For 13 crystals that contain magnesium, minimum direct gaps were calculated with HSE06@PBE using GPAW 26.7.0. The results are listed below. All structures had been relaxed with PBE before these calculations. The mean atomic mass is not a calculated result. It follows from the formula.

```
crystal	mean atomic mass (u)	minimum direct gap (eV)
Mg2Zn3Hg3S8 (P3m1)	68.94	1.28
Ca2Mg4Bi3Sb (Cm)	92.61	1.29
MgSnO2 (P3m1)	43.75	1.69
Mg3P2 (Pn-3m)	26.97	1.93
MgZn2Br6 (P-3m1)	70.50	3.61
RbLaMgMoO6 (F-43m)	44.06	3.89
MgNb2O6 (P4_2/mnm)	34.01	4.06
CsRbMg2I6 (P-6m2)	102.84	4.12
Mg5ZnO6 (P31m)	23.57	4.56
Mg5ZnO6 (C2/m)	23.57	5.48
MgZnF4 (P-42_1m)	27.61	7.53
MgF2 (Imma)	20.77	8.64
CaMgF4 (Cmc2_1)	23.40	8.90
```

Minimum direct gap is largest for CaMgF4 (8.90 eV) and smallest for Mg2Zn3Hg3S8 (1.28 eV). In most pairs of crystals, the one with the larger minimum direct gap has the lower mean atomic mass. CsRbMg2I6 and MgSnO2 do not fit this pattern. Minimum direct gap is larger for CsRbMg2I6 (4.12 eV against 1.69 eV), while its mean atomic mass is higher (102.84 u against 43.75 u).